# Tabulated formation energy, effective hole mass and mean nearest-neighbour distance for crystals of space group Pm that contain arsenic

The table that follows gives calculated values of formation energy, effective hole mass and mean nearest-neighbour distance for 14 crystals of space group Pm that contain arsenic. All calculations were run in VASP with PBEsol.

```
crystal        formation energy (eV/atom)  hole mass (mₑ)  mean nearest-neighbour distance (Å)
Al6Sb4AsP                         −0.1976            0.20                                2.526
Al2GaIn3As4P2                     −0.2907            0.11                                2.466
AlGaInAs3                         −0.2963            0.08                                2.483
Al3InSbAsP2                       −0.2976            0.21                                2.436
Al4GaIn5As6P4                     −0.2999            0.15                                2.451
AlGa5As6                          −0.3331            0.09                                2.452
Al2In2AsP3                        −0.3384            0.21                                2.440
AlGa2As3                          −0.3531            0.12                                2.454
AlGa7As5P3                        −0.3572            0.14                                2.392
Al4SbAsP2                         −0.3649            0.25                                2.419
Al5InAs6                          −0.3854            0.22                                2.466
Al5InAs5P                         −0.3995            0.23                                2.444
Al4As3P                           −0.4615            0.31                                2.416
BiSbAsPO8                         −1.6692            0.90                                1.709
```

No crystal in the table exceeds Al6Sb4AsP in mean nearest-neighbour distance (2.526 Å), and none falls below BiSbAsPO8 (1.709 Å). A larger mean nearest-neighbour distance generally goes along with a higher formation energy in this table. A comparison of Al5InAs6 with Al3InSbAsP2 runs the other way. With 2.466 Å against 2.436 Å, the mean nearest-neighbour distance of Al5InAs6 is larger, while its formation energy, −0.3854 eV/atom against −0.2976 eV/atom, is lower.